### Crystals that contain selenium: calculated minimum direct gaps

The table lists the minimum direct gaps of 16 crystals that contain selenium, calculated with PBEsol0 in VASP. The geometries were taken from an earlier relaxation with r2SCAN. Unlike the other values, the mean atomic mass was not calculated but taken from the formula.

| crystal | structure | minimum direct gap (eV) | mean atomic mass (u) |
|---|---|---|---|
| Hg5TeSe4 | I-4m2 | 0.424 | 144.6 |
| TlBiSe2 | R-3m | 1.073 | 142.8 |
| Hg4Se3S | P-43m | 0.551 | 133.9 |
| CdHgTeSe | R3m | 0.639 | 129.9 |
| ScTlSe2 | R-3m | 2.631 | 101.8 |
| Cd5TeSe4 | I-4m2 | 1.767 | 100.6 |
| Cd4Pb2Se3S3 | P3m1 | 2.693 | 99.8 |
| Cd4Hg2Se3S3 | P3m1 | 1.459 | 98.7 |
| CdCu2SnSe4 | I-42m | 1.134 | 84.3 |
| Ge3TeSe2 | C2/c | 0.963 | 83.9 |
| Zn5TeSe4 | I-4m2 | 2.563 | 77.0 |
| ZrGeSn2Se4S4 | C2 | 2.984 | 70.4 |
| TiGeSn2Se4S4 | C2 | 2.677 | 66.8 |
| Zn4Se3S | P-43m | 3.141 | 66.3 |
| SiGeSn2Se4S4 | C2 | 3.490 | 65.2 |
| Mg4Se3S | P-43m | 4.294 | 45.8 |

The largest minimum direct gap in the table is found for Mg4Se3S (4.294 eV), the smallest for Hg5TeSe4 (0.424 eV). The mean atomic mass and the minimum direct gap tend to move in opposite directions, a higher mean atomic mass usually being accompanied by a smaller minimum direct gap. The tendency does not hold for ScTlSe2 compared with Ge3TeSe2. With mean atomic mass values of 101.8 u and 83.9 u, their minimum direct gaps are 2.631 eV and 0.963 eV, so the minimum direct gap of ScTlSe2 is larger. Each step down the group lowers the minimum direct gap, as the series Zn5TeSe4 2.563 eV, Cd5TeSe4 1.767 eV, Hg5TeSe4 0.424 eV shows. A mean minimum direct gap of 0.768 eV is obtained for the 4 crystals that contain mercury, compared with 2.451 eV for the rest.